**The mean nearest-neighbour distance and surface energy of films that contain silicon**

We calculate the mean nearest-neighbour distance and surface energy of 10 films that contain silicon with MACE-MPA-0, using MACE 0.3.16, and collect the values in the table below.

| crystal | crystal structure | film | mean nearest-neighbour distance (Å) | surface energy (J/m²) |
|---|---|---|---|---|
| HfPtSi2(010) | Pmn2_1 | 17.1 Å | 2.56 | 1.69 |
| PdSi(001) | P2_13 | 4.9 Å | 2.47 | 0.66 |
| PtSi(001) | Pnma | 8.9 Å | 2.43 | 1.38 |
| NiPdSi2(100) | P2_1 | 13.5 Å | 2.38 | 1.06 |
| TiSiGe(100) | Fdd2 | 4.9 Å | 2.38 | 1.18 |
| CoSi2(110) | fluorite | 5.6 Å | 2.30 | 1.58 |
| Si2GeC(11-20) | R3m | 10.1 Å | 2.02 | 0.62 |
| Si3C(11-20) | P3m1 | 5.0 Å | 2.00 | 1.02 |
| Si2GeSnC2(11-20) | P3m1 | 5.2 Å | 1.96 | 0.93 |
| MoSiC2(11-20) | P3m1 | 4.6 Å | 1.88 | 2.12 |

- MoSiC2(11-20) has the highest surface energy in the table, 2.12 J/m², and Si2GeC(11-20) has the lowest, 0.62 J/m².
- Comparing the surface energy with the mean nearest-neighbour distance, we see no consistent pattern in this table.
- For the crystals that contain germanium, 3 in number, the mean surface energy is 0.91 J/m², while the remaining crystals average 1.36 J/m².